We calculate the minimum direct gaps of 9 crystals that contain germanium with revPBE, using FLEUR MaX-R8.1, and collect the results in the table below. A separate PBE relaxation fixed the crystal structures before this step. Note the difference in origin: the calculations give the other values, while the formula gives the mean atomic mass.

```
crystal	minimum direct gap (eV)	mean atomic mass (u)
Ti2Pt2SiGe (P-4m2)	0.88	97.8
SiGe (zinc blende)	1.37	50.4
CaMoGeO6 (P312)	2.13	33.9
SiGe3O8 (P2/m)	1.93	31.2
Sr3GeSe (P3m1)	0.71	82.9
CaGaGeH (P3m1)	0.88	45.9
SrMoGeO6 (P312)	2.02	39.1
BaMoGeO6 (P312)	1.72	44.7
GeSnO4 (P2/c)	1.29	42.6
```

The minimum direct gap is largest for CaMoGeO6, at 2.13 eV, and smallest for Sr3GeSe, at 0.71 eV. In general, a larger minimum direct gap goes with a lower mean atomic mass in this table.

Ti2Pt2SiGe and Sr3GeSe go against the tendency. The minimum direct gap of Ti2Pt2SiGe is larger (0.88 eV, compared with 0.71 eV), and still its mean atomic mass is higher: 97.8 u compared with 82.9 u. Split the table into the 5 crystals that contain oxygen and the rest. The mean minimum direct gap is 1.82 eV in the first group and 0.96 eV in the second.